For 8 crystals that contain indium, the band gaps given below were computed with GPAW at the WC level. Prior to these calculations, all structures had been relaxed using PBEsol. The mean atomic mass is fixed by the chemical formula and therefore does not depend on the calculations.

| crystal | band gap (eV) | mean atomic mass (u) |
|---|---|---|
| ScInO3 (R-3) | 3.2 | 42 |
| InAlN2 (I-42d) | 1.5 | 42 |
| Al3InAs3P (Cm) | 1.3 | 56 |
| GaInP2 (P-4m2) | 0.9 | 62 |
| InAlSb2 (Pmn2_1) | 0.4 | 96 |
| LiInPb2O6 (Pmm2) | 0.0 | 63 |
| Na3In (I4/mmm) | 0.0 | 46 |
| InNiCu (P3m1) | 0.0 | 79 |

In general, the band gap is smaller where the mean atomic mass is higher, although the relation is not strict. This tendency is not without exceptions. Although GaInP2 has the higher mean atomic mass (62 u against 46 u for Na3In), its band gap of 0.9 eV is larger than that of Na3In, 0.0 eV.